Calculated lattice parameter b and lattice parameter c for crystals of space group Pnnm

The values in this table were calculated, not taken from elsewhere: lattice parameter b and lattice parameter c for 11 crystals of space group Pnnm, from r2SCAN+rVV10 runs in VASP.

```
crystal   b (Å)  c (Å)
WSb2     7.0224   3.01
RuSb2    6.6982   3.20
Mg2C3    6.3751   3.70
FeTe2    6.2236   3.86
RuAs2    6.1923   2.99
RuSe2    5.9740   3.76
RuP2     5.8904   2.89
NiAs2    5.7594   3.54
FeSe2    5.7439   3.57
FeS2     5.3879   3.37
PbO2     5.0009   3.41
```

The smallest lattice parameter b belonged to PbO2 (5.0009 Å) and the largest lattice parameter b to WSb2 (7.0224 Å). I could not see any clear link between the lattice parameter b and the lattice parameter c in these results. A close pair in lattice parameter b was FeTe2 and RuAs2, at 6.2236 Å and 6.1923 Å. Their lattice parameter c was not close at all: 3.86 Å and 2.99 Å.